Calculations with r2SCAN in the unnamed code gave the mean nearest-neighbour distance and bulk modulus shown here for 12 crystals of two elements.

| crystal | structure | mean nearest-neighbour distance (Å) | bulk modulus (GPa) |
|---|---|---|---|
| SiSn3 | Fmm2 | 2.632 | 47.14 |
| NbN | zinc blende | 2.057 | 241.12 |
| In2Cd | antifluorite | 2.976 | 41.20 |
| AlNi3 | Cu3Au type | 2.493 | 202.59 |
| MgPd | CsCl type | 2.734 | 102.69 |
| Nb3Ir | Pm-3n | 2.651 | 233.34 |
| In2Ru | Fddd | 2.789 | 129.65 |
| Al2Ru | Fddd | 2.570 | 183.92 |
| ZnTe | P6_222 | 2.691 | 54.33 |
| HgTe | wurtzite | 2.846 | 39.65 |
| RhRu3 | P-6m2 | 2.631 | 321.66 |
| Ga2Ru | Fddd | 2.557 | 179.47 |

The bulk modulus is highest for RhRu3 (321.66 GPa) and lowest for HgTe (39.65 GPa). The table shows a tendency for the bulk modulus to be lower in crystals whose mean nearest-neighbour distance is larger. An exception is Nb3Ir: its mean nearest-neighbour distance is larger than that of Ga2Ru (2.651 Å against 2.557 Å), but its bulk modulus is higher (233.34 GPa against 179.47 GPa). Mean nearest-neighbour distance: 2.789 Å (In2Ru) against 2.632 Å (SiSn3). Bulk modulus: 129.65 GPa (In2Ru) against 47.14 GPa (SiSn3). Here too the mean nearest-neighbour distance of In2Ru is larger and its bulk modulus is higher, contrary to the tendency. Among the 4 crystals that contain ruthenium, the bulk modulus averages 203.68 GPa. The other crystals average 120.26 GPa.